## The density of states near the Fermi level and work function of films with (10-10) faces as calculated

The density of states near the Fermi level and work function shown in the table for 8 films with (10-10) faces are not measured but computed, using optB88-vdW as implemented in SIESTA 5.4.2. The structures used here were not relaxed with the same method but had been relaxed beforehand with PBEsol.

<table>
<tr><th>crystal</th><th>crystal structure</th><th>film</th><th>DOS within 0.2 eV of the Fermi level (states/eV per atom)</th><th>work function (eV)</th></tr>
<tr><td>Ba2SrPt3Sb3(10-10)</td><td>R32</td><td>9.1 Å</td><td>0.53</td><td>3.20</td></tr>
<tr><td>TaN(10-10)</td><td>P-62m</td><td>10.5 Å</td><td>0.45</td><td>3.64</td></tr>
<tr><td>Al5Mo(10-10)</td><td>P6_322</td><td>12.7 Å</td><td>0.33</td><td>3.99</td></tr>
<tr><td>PtSn(10-10)</td><td>NiAs type</td><td>7.1 Å</td><td>0.51</td><td>4.36</td></tr>
<tr><td>Ta2NbN3(10-10)</td><td>P-62m</td><td>9.0 Å</td><td>0.50</td><td>4.66</td></tr>
<tr><td>Mn3FeTe4(10-10)</td><td>P-3m1</td><td>10.6 Å</td><td>0.79</td><td>4.68</td></tr>
<tr><td>PdTe2(10-10)</td><td>CdI2 type</td><td>7.0 Å</td><td>0.27</td><td>4.83</td></tr>
<tr><td>NiCu(10-10)</td><td>R-3m</td><td>3.6 Å</td><td>1.44</td><td>4.95</td></tr>
</table>

Knowing the density of states near the Fermi level of a crystal in this table tells us little about its work function, since the two are not related in any evident way. The two ends of the table in density of states near the Fermi level are NiCu(10-10), with 1.44 states/eV per atom, and PdTe2(10-10), with 0.27 states/eV per atom, the former having the highest density of states near the Fermi level and the latter the lowest density of states near the Fermi level.